### Calculated density, mean nearest-neighbour distance and formation energy of crystals of space group Amm2

The following table gives density, mean nearest-neighbour distance and formation energy for 9 crystals of space group Amm2. The values were obtained from SevenNet-l3i5 calculations performed with SevenNet 0.13.0.

```
crystal,density (g/cm³),mean nearest-neighbour distance (Å),formation energy (eV/atom)
TiV3Mn4B4,6.60,2.1531,-0.5274
AlGaIn2As4,4.88,2.5497,-0.3222
K3Ta2NbB2O12,4.80,1.8591,-2.5897
RbNbSe3,4.82,2.6958,-0.8011
MgCd3O4,5.58,2.1122,-1.3784
NaTaO3,6.61,2.0986,-2.6375
Pd4Pt2Si3,11.34,2.4657,-0.7067
BaCaSn2O6,5.98,2.1738,-2.1316
V3Mn3Sn2,7.91,2.4816,-0.0488
```

The mean nearest-neighbour distance ranges from 1.8591 Å for K3Ta2NbB2O12 to 2.6958 Å for RbNbSe3. Crystals with a higher formation energy tend to have a larger mean nearest-neighbour distance as well. The tendency does not hold for TiV3Mn4B4 and RbNbSe3. Although TiV3Mn4B4 has a higher formation energy (-0.5274 eV/atom, against -0.8011 eV/atom for RbNbSe3), its mean nearest-neighbour distance of 2.1531 Å is smaller than the 2.6958 Å of RbNbSe3.